This table holds density of states near the Fermi level and Fermi velocity for 7 crystals of space group Pmm2 that contain nitrogen, all calculated in FLEUR at the PBE level. Geometry came from a prior PBEsol relaxation.

```
crystal  DOS within 0.2 eV of the Fermi level (states/eV per atom)  mean Fermi velocity (×10⁵ m/s)
TaWN2                                                        0.388                            5.12
InFePN                                                       0.491                            3.78
CrMoN2                                                       0.617                            3.56
NbCrN2                                                       0.459                            2.69
TaCrN2                                                       0.461                            2.58
VCrN2                                                        0.496                            2.55
HfCrN2                                                       0.213                            2.38
```

Sorting by density of states near the Fermi level gives no recognisable pattern in Fermi velocity. In the series VCrN2 2.55 ×10⁵ m/s, NbCrN2 2.69 ×10⁵ m/s, TaCrN2 2.58 ×10⁵ m/s, Fermi velocity goes up at some steps and down at others.